Calculations with PBEsol in Quantum ESPRESSO provided the maximum gap near the Fermi level and defect formation energy for the 7 point defects in crystals that contain antimony in the following table.

\begin{tabular}{lrrrr}
\hline
crystal & crystal structure & defect & max. gap near the Fermi level (eV) & defect formation energy (eV) \\
\hline
BiSbTe3 & – & Bi-on-Te antisite (next to 2 Bi and 1 Sb), sheet, cell of 20 atoms & 0.6 & 1.1 \\
Bi3SbTe6 & – & Te-on-Bi antisite (site 1 of 3), sheet, cell of 20 atoms & 0.3 & 1.2 \\
RbMnSb & P4/nmm & Rb vacancy, −1.5\% biaxial strain in the (001) plane, cell of 23 atoms & 0.5 & 1.2 \\
K2NbSbO6 & Pmm2 & H interstitial, cell of 31 atoms & 0.6 & 0.1 \\
Al2SbP & R3m & P-on-Al antisite (next to 3 P and 1 Sb), cell of 28 atoms & 0.4 & 2.3 \\
BiSbTe2Se & – & Te-on-Bi antisite, sheet, cell of 20 atoms & 0.2 & 1.2 \\
Rb2Ca2SbAs & P4mm & As-on-Sb antisite, +1.5\% biaxial strain in the (001) plane, cell of 24 atoms & 1.3 & -0.1 \\
\hline
\end{tabular}

Crystals with a higher defect formation energy mostly have a smaller maximum gap near the Fermi level. This does not hold for the P-on-Al antisite in Al2SbP and the Te-on-Bi antisite in BiSbTe2Se. The defect formation energy of the P-on-Al antisite in Al2SbP is higher (2.3 eV against 1.2 eV), while its maximum gap near the Fermi level is larger (0.4 eV against 0.2 eV). For defect formation energy, the extremes are the P-on-Al antisite in Al2SbP with 2.3 eV and the As-on-Sb antisite in Rb2Ca2SbAs with −0.1 eV. All defects here carry no charge. Their energies refer to atoms exchanged with the pure elements.